# Films that contain aluminium: electron affinity, ionisation energy and minimum direct gap

The table lists the electron affinity, ionisation energy and minimum direct gap of 11 films that contain aluminium. All values were calculated with rev-vdW-DF2 in CP2K. Structural relaxation was done separately, using PBE.

| crystal | crystal structure | film | electron affinity (eV) | ionisation energy (eV) | minimum direct gap (eV) |
|---|---|---|---|---|---|
| AlBPN(11-20) | P3m1 | 7.9 Å | 3.73 | 5.5 | 1.76 |
| AlIn2AsP2(010) | Imm2 | 12.4 Å | 4.22 | 5.3 | 1.12 |
| AlInAsP(11-20) | P3m1 | 10.3 Å | 4.16 | 5.3 | 1.21 |
| ScAl2InN4(11-20) | R-3m | 6.2 Å | 4.64 | 4.8 | 0.21 |
| Al2O3(100) | C2/m | 17.4 Å | 2.71 | 7.0 | 4.50 |
| Al2Ga2Sb3As(11-20) | R3m | 10.8 Å | 4.15 | 4.8 | 0.65 |
| VAlC2(11-20) | P3m1 | 6.8 Å | 4.20 | 4.5 | 0.57 |
| Al2InP3(100) | Cmc2_1 | 12.0 Å | 4.02 | 5.8 | 2.16 |
| Al2In3Sb3As2(100) | Imm2 | 4.4 Å | 3.94 | 4.9 | 0.98 |
| AlBN2(11-20) | R3m | 7.2 Å | 3.16 | 5.0 | 1.91 |
| Al2GaSbAs2(11-20) | P3m1 | 4.2 Å | 3.82 | 5.5 | 1.75 |

Of all crystals listed, Al2O3(100) has the highest ionisation energy (7.0 eV). VAlC2(11-20) has the lowest ionisation energy (4.5 eV). Crystals with a higher ionisation energy tend to have a larger minimum direct gap. The trend is not strict. Al2GaSbAs2(11-20) and AlBN2(11-20) run against this trend. Al2GaSbAs2(11-20) has the higher ionisation energy (5.5 eV against 5.0 eV). Yet its minimum direct gap is smaller, at 1.75 eV against 1.91 eV.